### Crystals that contain niobium: product of resistivity and mean free path and Drude plasma energy

Below are 10 crystals that contain niobium. The product of resistivity and mean free path and Drude plasma energy shown for them are PBEsol results from VASP 6.6.1. The mean atomic mass is the exception among the columns. It follows from the formula alone.

| crystal | mean atomic mass (u) | resistivity × mean free path (×10⁻¹⁶ Ω m²) | Drude plasma energy (eV) |
|---|---|---|---|
| Nb3Mo (Fm-3m) | 94 | 4.869 | 8.76 |
| NbCo2Mo (Cmmm) | 77 | 5.635 | 6.71 |
| Nb3Ag (Cmmm) | 97 | 9.460 | 5.70 |
| NbCo2Mo (P4mm) | 77 | 6.590 | 5.41 |
| Nb3Cu2 (I4/mmm) | 81 | 9.730 | 5.14 |
| Nb3Fe (Fm-3m) | 84 | 9.945 | 5.07 |
| NbAl2Ru3 (P4/mmm) | 75 | 12.818 | 4.91 |
| Hf2NbC2N (P3m1) | 81 | 13.719 | 4.83 |
| NbW2CN2 (P3m1) | 83 | 13.013 | 4.35 |
| TiNb2CN2 (Amm2) | 46 | 10.236 | 4.01 |

Put the product of resistivity and mean free path next to the Drude plasma energy. Where the product of resistivity and mean free path is larger, the Drude plasma energy is mostly lower. Not every pair follows this. For Hf2NbC2N, the product of resistivity and mean free path is 13.719 ×10⁻¹⁶ Ω m², above the 10.236 ×10⁻¹⁶ Ω m² of TiNb2CN2. But the Drude plasma energy of Hf2NbC2N is 4.83 eV, which is higher than the 4.01 eV of TiNb2CN2. Take the 3 crystals that contain molybdenum as one group. Their Drude plasma energy averages 6.96 eV. Everything else averages 4.86 eV. In the table, Nb3Mo has the highest Drude plasma energy. That value is 8.76 eV. At the other end sits TiNb2CN2, with 4.01 eV.